Results for crystals that contain titanium: mean nearest-neighbour distance, density of states near the Fermi level and formation energy

This table gives computed mean nearest-neighbour distance, density of states near the Fermi level and formation energy for 7 crystals that contain titanium. The calculations used LDA as implemented in GPAW 26.7.0.

| crystal | mean nearest-neighbour distance (Å) | DOS within 0.2 eV of the Fermi level (states/eV per atom) | formation energy (eV/atom) |
|---|---|---|---|
| Ti2N (I4_1/amd) | 2.017 | 0.407 | −1.5925 |
| HfTi2N3 (I4/mmm) | 2.075 | 0.345 | −2.1193 |
| TiSe2 (CdI2 type) | 2.512 | 0.320 | −1.1596 |
| Ti2MnCr (Heusler) | 2.541 | 1.595 | −0.0879 |
| TiAlIrW (F-43m) | 2.643 | 0.989 | −0.3515 |
| HfTiSi2 (Pmmm) | 2.659 | 0.482 | −0.5565 |
| YTiGa (P4/nmm) | 2.787 | 1.253 | −0.4424 |

At 1.595 states/eV per atom, Ti2MnCr shows the highest density of states near the Fermi level of the set. TiSe2 shows the lowest, with 0.320 states/eV per atom. Crystals with a higher density of states near the Fermi level tend to have a higher formation energy. The trend is not strict. Ti2N and TiSe2 run against this trend. Ti2N has the higher density of states near the Fermi level (0.407 states/eV per atom against 0.320 states/eV per atom). Yet its formation energy is lower (−1.5925 eV/atom against −1.1596 eV/atom).